# Density and lattice parameter a for a set of crystals of space group Pm-3

The following table gathers calculated density and lattice parameter a for 8 crystals of space group Pm-3. The calculations were performed in VASP at the PBEsol level.

```
crystal  density (g/cm³)   a (Å)
Zr6ZnCo              7.2  5.3613
Ti6CuIr              7.5  4.9413
V6CoRh               7.7  4.6590
MgNb6In              8.0  5.2404
Nb6CoRh              9.2  5.0627
Nb6AlIr              9.6  5.1190
CoRhMo6             10.5  4.8832
Ta6GaPb             15.8  5.2276
```

The density does not appear to follow the lattice parameter a in any consistent way here. Of the crystals in the table, Ta6GaPb has the highest density, at 15.8 g/cm³, and Zr6ZnCo the lowest, at 7.2 g/cm³. MgNb6In and Ta6GaPb have almost the same lattice parameter a (5.2404 Å and 5.2276 Å), but clearly different densities: 8.0 g/cm³ and 15.8 g/cm³.